This log entry collects the Fermi velocity and formation energy of 6 crystals of space group P3m1 that contain carbon, calculated at the PBEsol level in VASP.

| crystal | mean Fermi velocity (×10⁵ m/s) | formation energy (eV/atom) |
|---|---|---|
| MoGeSnC | 4.052 | 0.7700 |
| Sn3C | 6.051 | 0.5299 |
| ZrGeSnC | 3.554 | 0.3960 |
| TiMoC | 2.082 | −0.5139 |
| HfCrCN | 3.134 | −0.5412 |
| HfTaC | 3.030 | −0.6432 |

Set side by side, Fermi velocity and formation energy mostly move in the same direction, a higher Fermi velocity going with a higher formation energy. Compared with MoGeSnC, Sn3C has a higher Fermi velocity, 6.051 ×10⁵ m/s against 4.052 ×10⁵ m/s, and nevertheless a lower formation energy, 0.5299 eV/atom against 0.7700 eV/atom. The highest formation energy in the table belongs to MoGeSnC (0.7700 eV/atom), the lowest formation energy to HfTaC (−0.6432 eV/atom).